### Debye temperature and density of crystals of two elements

Here we have 6 crystals of two elements, and for each one the table lists the Debye temperature and density, which we calculated with r2SCAN+D3(BJ) in GPAW 26.7.0.

```
crystal               elastic Debye temperature (K)  density (g/cm³)
TiTe2 (Pa-3)                                  262.8             6.23
Rb2Te (antifluorite)                          116.1             3.25
KCl (rock salt)                               248.0             2.07
Li3As (Fm-3m)                                 500.7             2.87
RbCl (rock salt)                              177.6             2.86
CdSe (wurtzite)                               176.9             5.62
```

Among these crystals, TiTe2 has the highest density, 6.23 g/cm³, while KCl has the lowest, 2.07 g/cm³. Debye temperature and density don't seem to be connected in any clear way for these crystals. So two crystals can match in Debye temperature and still differ in density: RbCl and CdSe have 177.6 K and 176.9 K, but 2.86 g/cm³ and 5.62 g/cm³.